# Calculated work function and density of states near the Fermi level of films with (010) faces

The table below lists the work function and density of states near the Fermi level of 19 films with (010) faces, calculated with PBEsol in GPAW.

| crystal | crystal structure | film | work function (eV) | DOS within 0.2 eV of the Fermi level (states/eV per atom) |
|---|---|---|---|---|
| CoB(010) | Cmcm | 14.3 Å | 5.2 | 0.495 |
| IrRuGe2(010) | Pmn2_1 | 5.9 Å | 5.0 | 1.216 |
| Ni2Pd(010) | Immm | 5.3 Å | 4.9 | 1.594 |
| Co2NF(010) | C2/m | 5.7 Å | 4.9 | 0.841 |
| Al5Ni2Cu3(010) | Cm | 6.0 Å | 4.8 | 0.488 |
| TaMo(010) | Cmmm | 11.5 Å | 4.7 | 0.822 |
| NiPdSiGe(010) | P2_1/m | 3.4 Å | 4.6 | 0.604 |
| TiMoSi2(010) | P2_1/m | 4.0 Å | 4.4 | 0.734 |
| AlCuAg2(010) | Cm | 5.9 Å | 4.4 | 0.267 |
| InAgBi(010) | Imm2 | 10.6 Å | 4.2 | 0.559 |
| InPb2Bi3(010) | – | 13 Å, In at the surface | 4.1 | 0.534 |
| TiAl2(010) | Pmmn | 5.6 Å | 4.0 | 0.968 |
| Ta2NbW3Si3(010) | – | 9 Å, Nb at the surface | 4.0 | 0.895 |
| Ti3CN2(010) | C2/c | 4.5 Å | 3.9 | 0.424 |
| Zr2GaSb(010) | Amm2 | 5.8 Å | 3.9 | 0.959 |
| ZrHf3CN(010) | Amm2 | 3.8 Å | 3.7 | 0.969 |
| TiTaSi2(010) | P-6m2 | 7.3 Å | 3.6 | 0.813 |
| ScCoSi(010) | Pnma | 4.0 Å | 3.4 | 0.906 |
| ZrHfNbN3(010) | Imm2 | 8.9 Å | 2.5 | 0.405 |

No clear relation between the density of states near the Fermi level and the work function is apparent in this table. Although the density of states near the Fermi level is almost identical for TaMo(010) and TiTaSi2(010), at 0.822 states/eV per atom and 0.813 states/eV per atom, their work function differs markedly: 4.7 eV against 3.6 eV.